**Computed ionisation energy and band gap of films that contain indium**

The table lists 16 films that contain indium. For each, it gives the ionisation energy and band gap. The values were calculated with HSE06 in VASP. A prior relaxation with PBE supplied the crystal structures.

```
crystal,crystal structure,film,ionisation energy (eV),band gap (eV)
In2BiSb(11-20),R3m,7.2 Å,4.669,0.660
La2YSc2InN6(010),–,"7 Å, La at the surface",2.562,1.075
AlInBiSb(11-20),R3m,9.2 Å,4.799,1.139
Sc3In2N5(001),–,"11 Å, In at the surface",4.402,1.202
AlIn4As2P3(11-20),R3m,6.3 Å,5.598,1.224
AlInP2(11-20),R3m,6.1 Å,5.891,1.284
GaInSbAs(11-20),R3m,8.8 Å,5.107,1.377
GaIn2SbAs2(11-20),P3m1,8.8 Å,5.196,1.394
InCuSe2(100),Pmn2_1,6.2 Å,5.658,1.419
AlGaInAs3(11-20),P3m1,10.4 Å,5.464,1.503
AlInAsP(11-20),R3m,10.3 Å,5.565,1.516
YScInN3(110),–,"10 Å, Y at the surface",4.303,1.611
Al2InSb2As(11-20),P3m1,4.4 Å,5.610,2.134
GaInS3(11-20),R3c,12.9 Å,7.001,2.455
GaInAsP(11-20),R3m,4.1 Å,5.797,2.496
ScInS3(010),Cm,7.6 Å,7.051,2.530
```

The band gap was largest for ScInS3(010) (2.530 eV) and smallest for In2BiSb(11-20) (0.660 eV). Ionisation energy and band gap tended to rise together. A higher ionisation energy usually came with a larger band gap.

Compare AlIn4As2P3(11-20) with YScInN3(110). The ionisation energy of AlIn4As2P3(11-20) was 5.598 eV, that of YScInN3(110) was 4.303 eV. The band gap came to 1.224 eV and 1.611 eV. So the band gap of AlIn4As2P3(11-20) was smaller, against the tendency. AlInP2(11-20) and AlInAsP(11-20) also broke the trend. The ionisation energy of AlInP2(11-20) was 5.891 eV, and that of AlInAsP(11-20) was 5.565 eV. So AlInP2(11-20) had the higher ionisation energy. Even so, its band gap of 1.284 eV was smaller than the 1.516 eV of AlInAsP(11-20). By ionisation energy, AlInP2(11-20) and GaInAsP(11-20) were almost twins, with 5.891 eV and 5.797 eV. By band gap they were not, with 1.284 eV and 2.496 eV.